Using VASP 6.6.1 at the PBEsol level, we have calculated the surface energy, mean nearest-neighbour distance and work function of 8 films that contain antimony. The results are collected in the table below.

| crystal | crystal structure | film | surface energy (J/m²) | mean nearest-neighbour distance (Å) | work function (eV) |
|---|---|---|---|---|---|
| Y2Ni2BiSb(11-20) | R3m | 6.7 Å | 1.36 | 2.642 | 3.77 |
| AlSb(100) | I-4m2 | 16.3 Å | 0.53 | 2.794 | 4.15 |
| InAlSb2(010) | Cm | 5.6 Å | 0.27 | 2.893 | 4.33 |
| MgAgSb(110) | half-Heusler | 6.9 Å | 0.76 | 2.739 | 4.37 |
| GaIn2Sb2As(010) | Imm2 | 8.6 Å | 0.43 | 2.761 | 4.55 |
| Al2Ga3Sb4P(100) | Imm2 | 6.4 Å | 0.65 | 2.567 | 4.67 |
| AlNi2AuSb2(11-20) | R3m | 6.2 Å | 1.07 | 2.495 | 4.69 |
| AlInBSb3(010) | Cm | 6.2 Å | 0.58 | 2.434 | 4.76 |

A larger work function is, for the most part, accompanied by a smaller mean nearest-neighbour distance. InAlSb2(010) and Y2Ni2BiSb(11-20) run counter to this tendency. The work function of InAlSb2(010) (4.33 eV) exceeds that of Y2Ni2BiSb(11-20) (3.77 eV), whereas the mean nearest-neighbour distance of InAlSb2(010) (2.893 Å) is larger than that of Y2Ni2BiSb(11-20) (2.642 Å). Across the table, the mean nearest-neighbour distance spans from 2.434 Å in AlInBSb3(010) up to 2.893 Å in InAlSb2(010).